### Table of mean nearest-neighbour distance and effective hole mass for crystals that contain silicon

The mean nearest-neighbour distance and effective hole mass were calculated for 10 crystals that contain silicon. The method is PBEsol. The program is VASP 6.6.1.

```
crystal         structure  mean nearest-neighbour distance (Å)  hole mass (mₑ)
Si3Sn2C              P321                               2.0707            0.39
Si4GeC5              P3m1                               1.8935            0.56
SiC              wurtzite                               1.8843            0.73
SiGeO4               Cmmm                               1.8093            1.25
ZrSi2GeO8            C2/m                               1.8285            1.48
YTaSi2O8              I-4                               1.7409            1.49
ZrSi4Ge2SnO16          Cm                               1.8363            1.51
Hf3Si2GeSn2O16       Pmm2                               1.8876            1.68
SiSn3O8              Pmmm                               1.9486            1.75
K8SiSn3O12             Pm                               2.1500            3.26
```

The mean nearest-neighbour distance ranges from 1.7409 Å for YTaSi2O8 to 2.1500 Å for K8SiSn3O12. No clear tendency connects the effective hole mass with the mean nearest-neighbour distance in these crystals.